This table gives isotopically pure lattice thermal conductivity at 300 K, maximum zone-centre phonon frequency without LO shift and density for 6 crystals that contain sulfur, all values calculated with r2SCAN in the unnamed code.

| crystal | structure | lattice thermal conductivity at 300 K, single isotopes (W/(m K)) | max. phonon at Γ, no LO shift (cm⁻¹) | density (g/cm³) |
|---|---|---|---|---|
| Zn3Be2SeS4 | I-4m2 | 24.5 | 593.4 | 3.9 |
| ZnBeS2 | Pmc2_1 | 24.1 | 575.4 | 3.4 |
| Zn5TeSeS3 | R3m | 10.1 | 330.8 | 4.8 |
| Zn3Cd2SeS4 | I-4m2 | 5.8 | 316.4 | 4.7 |
| ZrHf3S8 | P2/m | 3.7 | 412.3 | 5.5 |
| Cd2HgS3 | P3m1 | 2.3 | 290.4 | 5.6 |

- In most cases the density is lower where the isotopically pure lattice thermal conductivity at 300 K is higher.
- The tendency does not hold for Zn3Be2SeS4 and ZnBeS2: the isotopically pure lattice thermal conductivity at 300 K of Zn3Be2SeS4 is higher (24.5 W/(m K) against 24.1 W/(m K)), while its density is higher (3.9 g/cm³ against 3.4 g/cm³).
- Cd2HgS3 has the highest density in the table, at 5.6 g/cm³, and ZnBeS2 the lowest, at 3.4 g/cm³.